**Sheets that contain selenium: in-plane Young's modulus and mean nearest-neighbour distance**

Below are in-plane Young's modulus and mean nearest-neighbour distance of 17 sheets that contain selenium, calculated with PET-MAD-S 1.6 using UPET 0.3.1.

\begin{tabular}{lrr}
\hline
crystal & in-plane Young's modulus (N/m) & mean nearest-neighbour distance (Å) \\
\hline
PbSe & 41.2 & 2.780 \\
Sn2Pb2Se3S & 43.3 & 2.700 \\
SnPbSeS & 44.1 & 2.667 \\
Ga2In2Te3Se & 50.8 & 2.665 \\
Hf3Se5S & 63.5 & 2.614 \\
NbSe2 & 54.2 & 2.608 \\
WTeSe & 80.9 & 2.600 \\
In2SeS & 53.6 & 2.591 \\
Hf3Se2S4 & 67.8 & 2.572 \\
TiSe2 & 64.1 & 2.554 \\
PtSe2 & 64.1 & 2.521 \\
Al2GaIn3Se3S3 & 64.5 & 2.485 \\
GaSe & 73.2 & 2.457 \\
Al5GaSe6 & 75.2 & 2.448 \\
Ga2SeS & 78.6 & 2.402 \\
Re2SeS3 & 142.2 & 2.396 \\
Al2SeS & 80.3 & 2.385 \\
\hline
\end{tabular}

- On the whole, in-plane Young's modulus runs against mean nearest-neighbour distance: where the mean nearest-neighbour distance is larger, the in-plane Young's modulus tends to be lower.
- WTeSe and Al2GaIn3Se3S3 go against this: WTeSe has the larger mean nearest-neighbour distance of the two (2.600 Å against 2.485 Å), yet its in-plane Young's modulus is higher, 80.9 N/m against 64.5 N/m.
- Similar mean nearest-neighbour distances (2.396 Å for Re2SeS3, 2.385 Å for Al2SeS) do not bring similar in-plane Young's moduli here: 142.2 N/m against 80.3 N/m.
- The mean in-plane Young's modulus is 42.9 N/m among the 3 crystals that contain lead and 72.4 N/m among the others.
- Re2SeS3 and PbSe mark the two ends of the range in in-plane Young's modulus, with 142.2 N/m and 41.2 N/m.